The table below lists the maximum atomic spin moment and gap between filled and empty levels of 7 point defects in crystals that contain manganese, all calculated with PBE in VASP 6.6.1.

```
crystal     crystal structure                                                                  defect  max. spin moment of an atom (μB)  gap between filled and empty levels (eV)
MnGa2Se4                I-42m                                        H interstitial, cell of 29 atoms                             4.175                                      0.59
MnZn4Te5                   Cm                       Mn-on-Te antisite (site 3 of 5), cell of 30 atoms                             4.171                                      0.30
MnO                      R-3m  Mn vacancy, +4.5% biaxial strain in the (0001) plane, cell of 31 atoms                             4.312                                      0.28
K2MnPI                   Ima2                                        K interstitial, cell of 31 atoms                             4.195                                      0.18
Na2MnZnSb2              P-4m2                                            Zn vacancy, cell of 23 atoms                             3.699                                      0.00
Mg3MnTe4                P-4m2                                            Mn vacancy, cell of 31 atoms                             4.156                                      0.00
Sc2MnSe4               spinel                                            Sc vacancy, cell of 27 atoms                             4.114                                      0.00
```

A larger gap between filled and empty levels usually goes with a larger maximum atomic spin moment in this table. The H interstitial in MnGa2Se4 and the Mn vacancy in MnO run counter to this tendency. The H interstitial in MnGa2Se4 has the larger gap between filled and empty levels of the two, 0.59 eV against 0.28 eV, but a smaller maximum atomic spin moment, 4.175 μB against 4.312 μB.